Overview of maximum atomic spin moment and density of states near the Fermi level in crystals that contain iron

This table lists the maximum atomic spin moment and density of states near the Fermi level of 13 crystals that contain iron, as calculated with r2SCAN in VASP. The crystal structures had been relaxed with PBE before these calculations.

```
crystal             max. spin moment of an atom (μB)  DOS within 0.2 eV of the Fermi level (states/eV per atom)
FeRuSb2O6 (Pmm2)                                 3.7                                                       0.68
GaFe3Mo3Ge (Pm)                                  2.7                                                       0.49
FeCoNi2 (I-4m2)                                  3.0                                                       0.85
Fe5Co3Pt2 (P4/mmm)                               3.3                                                       0.48
FeNi2Rh (P3m1)                                   3.0                                                       1.07
FeIr3 (Cu3Au type)                               3.3                                                       0.84
Fe2Co3Pt3 (P-4m2)                                3.3                                                       0.61
Fe2SeI2O (P4mm)                                  2.9                                                       0.60
Sr2NbFeO6 (P4/mmm)                               4.0                                                       0.13
CrFeBP (Pmn2_1)                                  1.6                                                       0.47
Fe2Co2Ni (C2/m)                                  2.9                                                       0.65
FeCo (WC type)                                   2.8                                                       1.16
Fe2Au3 (I4/mmm)                                  3.2                                                       0.56
```

Of all entries, Sr2NbFeO6 has the largest maximum atomic spin moment, at 4.0 μB, and CrFeBP the smallest, at 1.6 μB. In these data, maximum atomic spin moment and density of states near the Fermi level do not appear to be related in any clear way. Of the crystals in the table, 3 contain oxygen. Their mean maximum atomic spin moment is 3.5 μB, while the remaining ones average 2.9 μB.